This table holds densities of states near the Fermi level of 10 crystals that contain barium. None of it is measured. I calculated everything with LAK in VASP 6.6.1. Before computing the values, I relaxed the structures with PBEsol. The mean atomic mass is not a calculated result. It follows from the formula.

\begin{tabular}{lrrr}
\hline
crystal & structure & DOS within 0.2 eV of the Fermi level (states/eV per atom) & mean atomic mass (u) \\
\hline
Ba2CeMoS6 & P4/mmm & 0.344 & 70.31 \\
Ba2TaRuO6 & P4/mmm & 0.198 & 65.27 \\
BaSrRu2O6 & Imm2 & 0.228 & 52.31 \\
BaB2H2 & P-3m1 & 0.025 & 32.19 \\
Ba2CeMoSe6 & P4/mmm & 0.524 & 98.46 \\
BaAlPt & P-6m2 & 0.880 & 119.80 \\
BaPd2As2 & P4/mmm & 0.307 & 100.00 \\
BaVO3 & cubic perovskite & 0.298 & 47.25 \\
Ba2CeMoO6 & P4/mmm & 0.196 & 60.67 \\
BaIn2AgIr & I4mm & 0.544 & 133.41 \\
\hline
\end{tabular}

A higher mean atomic mass tends to go with a higher density of states near the Fermi level, though not in every case. One exception: Ba2TaRuO6 has a higher mean atomic mass than BaVO3, 65.27 u against 47.25 u, but its density of states near the Fermi level is lower, 0.198 states/eV per atom against 0.298 states/eV per atom.